**Computed values for crystals that contain selenium: elastic constant C44 and elastic constant C12**

The table below gives the elastic constant C44 and elastic constant C12 of 9 crystals that contain selenium, calculated with PET-OMat-S+D3(BJ) in UPET 0.3.1.

```
crystal      structure  C44 (GPa)  C12 (GPa)
Pt4SeS7           P3m1         42       56.1
Hf2Se3S           P3m1         16       28.4
PtSn2SeS5         P3m1         12       43.0
In8Te2Se3S3       P3m1         11       23.3
Bi2Se2O         P4/nmm         10       75.0
In4SeS3           P3m1         10       25.9
Ga2TeSe          P-3m1          9       21.4
SnSeS            P-3m1          8       33.8
La2Se2S          P-6m2          6       66.5
```

In this table the elastic constant C12 and the elastic constant C44 show no clear relation. The values of elastic constant C12 span the interval between Ga2TeSe, with 21.4 GPa, and Bi2Se2O, with 75.0 GPa.